**Crystals that contain nitrogen and their densities of states near the Fermi level**

Calculations with VASP 6.6.1 at the rSCAN level furnish the densities of states near the Fermi level of the 14 crystals that contain nitrogen collected in the following table. All structures had been relaxed beforehand at the LDA level. It should be borne in mind that the mean atomic mass follows from the formula rather than from the calculations.

| crystal | DOS within 0.2 eV of the Fermi level (states/eV per atom) | mean atomic mass (u) |
|---|---|---|
| Hf5CN4 (R-3m) | 0.26 | 96.05 |
| MoN (NiAs type) | 0.44 | 54.98 |
| Ga4N (P-43m) | 0.47 | 58.58 |
| TaNbN2 (P3m1) | 0.23 | 75.47 |
| ScMn2CrN (P4/mmm) | 0.60 | 44.17 |
| TaW2N3 (P-6m2) | 0.39 | 98.44 |
| HfN (rock salt) | 0.29 | 96.25 |
| HfCrW2N2 (P4mm) | 0.34 | 104.36 |
| Mn4N (P-43m) | 1.16 | 46.75 |
| TaNb2N3 (P-6m2) | 0.07 | 68.13 |
| Mn2CrAlN (P4/mmm) | 0.60 | 40.57 |
| TaMo2N3 (P-6m2) | 0.43 | 69.15 |
| HfW2MoN2 (P4mm) | 0.30 | 111.69 |
| Fe4N (P-43m) | 1.15 | 47.48 |

In most cases, the crystal with the higher mean atomic mass of a given pair is the one with the lower density of states near the Fermi level. Compare TaW2N3 with TaNb2N3. With 98.44 u against 68.13 u, TaW2N3 has a higher mean atomic mass, yet its density of states near the Fermi level of 0.39 states/eV per atom is higher than the 0.07 states/eV per atom of TaNb2N3. The density of states near the Fermi level ranges from 0.07 states/eV per atom for TaNb2N3 to 1.16 states/eV per atom for Mn4N. A mean density of states near the Fermi level of 0.79 states/eV per atom is found for the 3 crystals that contain manganese, and one of 0.40 states/eV per atom for the remaining crystals.